**Results for crystals of three elements: mean nearest-neighbour distance and minimum direct gap**

Calculations with rev-vdW-DF2, performed in CP2K, provide the mean nearest-neighbour distance and minimum direct gap of the 12 crystals of three elements tabulated below. Mean atomic masses are also listed. They follow from the formula of each crystal rather than from the calculations.

<table>
<tr><th>crystal</th><th>structure</th><th>mean nearest-neighbour distance (Å)</th><th>mean atomic mass (u)</th><th>minimum direct gap (eV)</th></tr>
<tr><td>Al2GaN3</td><td>I4/mmm</td><td>2.04</td><td>27.6</td><td>3.153</td></tr>
<tr><td>GaAlP2</td><td>P-4m2</td><td>2.38</td><td>39.7</td><td>1.765</td></tr>
<tr><td>BaTiO3</td><td>P4mm</td><td>2.10</td><td>46.6</td><td>2.239</td></tr>
<tr><td>HfTiO4</td><td>P-42_1m</td><td>1.98</td><td>48.4</td><td>2.342</td></tr>
<tr><td>Ga2InP3</td><td>I-4m2</td><td>2.42</td><td>57.9</td><td>0.842</td></tr>
<tr><td>BaGeCl4</td><td>P4/nmm</td><td>2.75</td><td>58.6</td><td>3.034</td></tr>
<tr><td>CdSn3O4</td><td>P4mm</td><td>2.26</td><td>66.6</td><td>1.443</td></tr>
<tr><td>Cs3RbF4</td><td>Im-3m</td><td>3.11</td><td>70.0</td><td>5.921</td></tr>
<tr><td>SnPbO3</td><td>cubic perovskite</td><td>2.24</td><td>74.8</td><td>1.534</td></tr>
<tr><td>Sn4Se7S</td><td>P3m1</td><td>2.76</td><td>88.3</td><td>0.452</td></tr>
<tr><td>Ba2Bi2Se5</td><td>P-3m1</td><td>3.11</td><td>120.8</td><td>0.452</td></tr>
<tr><td>Pb2TeSe</td><td>P4/mmm</td><td>3.22</td><td>155.2</td><td>0.156</td></tr>
</table>

As a rule, though not without exceptions, a higher mean atomic mass is accompanied by a larger mean nearest-neighbour distance. The trend does not hold for all pairs. The mean atomic mass of SnPbO3 is higher than that of Ga2InP3 (74.8 u against 57.9 u), but its mean nearest-neighbour distance is smaller (2.24 Å against 2.42 Å).